Below are 8 crystals of space group R3m with their elastic constant C12 and Young's modulus, all computed with MACE-MPA-0 using MACE.

\begin{tabular}{lrr}
\hline
crystal & C12 (GPa) & Young's modulus (GPa) \\
\hline
Zr2AuRhSn2 & 86.5 & 127.66 \\
Al8As4P3N & 64.2 & 90.51 \\
MgZn2Cu2O5 & 106.7 & 82.66 \\
Be3CdTe2S2 & 41.3 & 66.66 \\
Li4CdAu2Sn & 37.0 & 53.08 \\
Ge5Sn4Pb & 30.8 & 39.67 \\
Ge2SnPb & 27.1 & 38.21 \\
Mg5Te4S & 33.0 & 36.66 \\
\hline
\end{tabular}

The highest Young's modulus belongs to Zr2AuRhSn2, at 127.66 GPa, and the lowest Young's modulus to Mg5Te4S, at 36.66 GPa. On the whole, the Young's modulus is higher for crystals whose elastic constant C12 is higher. An exception: MgZn2Cu2O5 has a higher elastic constant C12 than Zr2AuRhSn2 (106.7 GPa against 86.5 GPa), yet its Young's modulus is lower (82.66 GPa against 127.66 GPa).